**Table: density and mean nearest-neighbour distance of crystals of two elements**

For 8 crystals of two elements, the table lists density and mean nearest-neighbour distance. These are calculated values, obtained with EAM in LAMMPS. The mean atomic masses come straight from the chemical formulae rather than from the calculations.

```json
[
  {"crystal": "MgAl", "structure": "Fd-3m", "mean atomic mass (u)": 25.64, "density (g/cm³)": 2.21, "mean nearest-neighbour distance (Å)": 3.01},
  {"crystal": "Al3Cu", "structure": "Cu3Au type", "mean atomic mass (u)": 36.12, "density (g/cm³)": 3.85, "mean nearest-neighbour distance (Å)": 2.80},
  {"crystal": "CuAg", "structure": "P2_1/m", "mean atomic mass (u)": 85.71, "density (g/cm³)": 9.79, "mean nearest-neighbour distance (Å)": 2.60},
  {"crystal": "TiTa", "structure": "P3m1", "mean atomic mass (u)": 114.41, "density (g/cm³)": 10.70, "mean nearest-neighbour distance (Å)": 2.90},
  {"crystal": "TaMo3", "structure": "Pmma", "mean atomic mass (u)": 117.20, "density (g/cm³)": 12.10, "mean nearest-neighbour distance (Å)": 2.75},
  {"crystal": "CuPt", "structure": "I4_1/amd", "mean atomic mass (u)": 129.31, "density (g/cm³)": 16.76, "mean nearest-neighbour distance (Å)": 2.61},
  {"crystal": "MgAu2", "structure": "cubic Laves", "mean atomic mass (u)": 139.41, "density (g/cm³)": 12.36, "mean nearest-neighbour distance (Å)": 2.86},
  {"crystal": "Ta3W5", "structure": "Pmmm", "mean atomic mass (u)": 182.76, "density (g/cm³)": 18.37, "mean nearest-neighbour distance (Å)": 2.77}
]
```

- The density is highest for Ta3W5, at 18.37 g/cm³, and lowest for MgAl, at 2.21 g/cm³.
- On the whole, crystals with a higher density also have a higher mean atomic mass, though not without exceptions.
- CuPt goes against this: its density is higher than that of MgAu2 (16.76 g/cm³ against 12.36 g/cm³), yet its mean atomic mass is lower (129.31 u against 139.41 u).
- The lower density of MgAu2 despite its heavier atoms comes down to volume. Each atom occupies 18.7 Å³, while in CuPt the figure is 12.8 Å³.
- The 3 crystals that contain tantalum have a mean density of 13.72 g/cm³, compared with 8.99 g/cm³ for the rest.